Computed mean nearest-neighbour distance, bulk modulus and density of crystals that contain niobium

This table gives the mean nearest-neighbour distance, bulk modulus and density of 9 crystals that contain niobium. The values come from PET-OMat-S calculations run in UPET 0.3.1. Unlike the other columns, the mean atomic mass is fixed by the formula.

| crystal | structure | mean atomic mass (u) | mean nearest-neighbour distance (Å) | bulk modulus (GPa) | density (g/cm³) |
|---|---|---|---|---|---|
| TaNb4W2Mo3 | Amm2 | 121 | 2.754 | 216.44 | 11.8 |
| Ta5NbB4 | P4/m | 104 | 2.241 | 257.40 | 13.6 |
| HfNbN | P4/nmm | 95 | 2.192 | 209.64 | 11.1 |
| NbReSi4 | C2/m | 65 | 2.636 | 203.19 | 7.8 |
| HfNbSi4 | Amm2 | 64 | 2.551 | 140.21 | 6.8 |
| TiNbSiGe | Pmmm | 60 | 2.607 | 138.06 | 6.2 |
| Zr3HfNb2N6 | P3m1 | 60 | 2.257 | 251.79 | 8.6 |
| Ti3Nb2VN6 | Amm2 | 39 | 2.129 | 280.21 | 6.5 |
| NbSiC2 | P3m1 | 36 | 1.980 | 186.85 | 4.8 |

As a rule, a higher mean atomic mass comes with a higher density. The trend is clear but not strict. HfNbSi4 and Zr3HfNb2N6 go against this tendency. HfNbSi4 has the higher mean atomic mass of the two (64 u against 60 u). Yet its density is lower (6.8 g/cm³ against 8.6 g/cm³). HfNbSi4 is less dense than Zr3HfNb2N6. Its atoms are heavier. Each atom of HfNbSi4 occupies 15.73 Å³, each atom of Zr3HfNb2N6 only 11.68 Å³. That difference in volume explains the density fully. Among the crystals, 4 contain silicon. Their mean density is 6.4 g/cm³, against 10.3 g/cm³ for the rest.